**Bulk modulus and Poisson's ratio across crystals of four elements**

The table lists the bulk modulus and Poisson's ratio of 17 crystals of four elements. All values were calculated with PBEsol in the unnamed code.

```
crystal	bulk modulus (GPa)	Poisson's ratio
ZrInAgTe3 (P2_1/m)	32.73	0.26
Tl2BiSbTe4 (C2/m)	35.73	0.25
BaLi2GeSe4 (I-42m)	36.37	0.28
MgInAsSe (R3m)	50.64	0.33
ZnCd2HgSe4 (Cm)	53.31	0.36
GaInSbAs (R3m)	53.51	0.27
Zn2CdHgSe4 (R3m)	56.50	0.35
GaInAg2Se4 (I-4)	57.11	0.37
GaIn2As2P (I-4m2)	62.68	0.28
Ga2Cu2SeS3 (C2)	83.16	0.31
Sc2Au2GeSn (P-4m2)	104.47	0.30
CuAuPdSn2 (P3m1)	113.49	0.43
Al2In4PN5 (P3m1)	129.10	0.32
Ba2TiNbO6 (P4/mmm)	181.92	0.25
TiZn4SiO8 (F-43m)	187.82	0.36
Hf2TiMoN4 (I4/mmm)	300.40	0.28
Nb2W2CN3 (P3m1)	361.31	0.22
```

The Poisson's ratio is highest for CuAuPdSn2 (0.43) and lowest for Nb2W2CN3 (0.22). There is no obvious link between the bulk modulus and the Poisson's ratio here. The 3 crystals that contain zinc have a mean Poisson's ratio of 0.36, the rest one of 0.30. Compare ZnCd2HgSe4 and GaInSbAs. Their bulk modulus is nearly equal, 53.31 GPa and 53.51 GPa, while their Poisson's ratio clearly differs, 0.36 and 0.27.

These calculations do not show whether all of these crystals can be made. Some of them exist only on paper.